**Oxygen interstitials and their defect formation energy and density of states near the Fermi level**

For 13 oxygen interstitials, the table gives defect formation energy and density of states near the Fermi level. The values come from PBEsol calculations run in the unnamed code.

| crystal | crystal structure | defect | defect formation energy (eV) | DOS within 0.4 eV of the Fermi level (states/eV per atom) |
|---|---|---|---|---|
| HfZn2 | cubic Laves | O interstitial, cell of 25 atoms | −3.1 | 0.700 |
| Ta4Nb4CN3 | P3m1 | O interstitial, cell of 49 atoms | −2.6 | 0.404 |
| AgAu3 | C2/m | O interstitial, cell of 37 atoms | 1.6 | 0.289 |
| Sn2TeS3 | Ima2 | O interstitial, cell of 25 atoms | −1.5 | 0.157 |
| ScNbC2 | R-3m | O interstitial, cell of 29 atoms | 0.3 | 0.205 |
| VIr3 | Cu3Au type | O interstitial, cell of 33 atoms | 1.7 | 0.662 |
| BaSrRu2O6 | Amm2 | O interstitial, cell of 31 atoms | 1.1 | 0.560 |
| Si4Sn3 | R3m | O interstitial, cell of 43 atoms | −3.6 | 0.169 |
| Zr3Ag | Cu3Au type | O interstitial, cell of 33 atoms | −5.4 | 1.124 |
| Ti3WSi8 | Amm2 | O interstitial, cell of 37 atoms | −0.7 | 0.380 |
| ZrHfH4 | Imma | O interstitial, cell of 25 atoms | −3.1 | 0.245 |
| YGa3Pt | I-4m2 | O interstitial, cell of 26 atoms | −2.4 | 0.354 |
| MnCuSb | I-4m2 | O interstitial, cell of 25 atoms | −0.3 | 0.434 |

The defect formation energy and the density of states near the Fermi level of these crystals vary independently, as far as the table shows. The density of states near the Fermi level is highest for the O interstitial in Zr3Ag and lowest for the O interstitial in Sn2TeS3, at 1.124 states/eV per atom and 0.157 states/eV per atom respectively.

Defect energies here are for neutral defects, with atoms exchanged with the pure elements.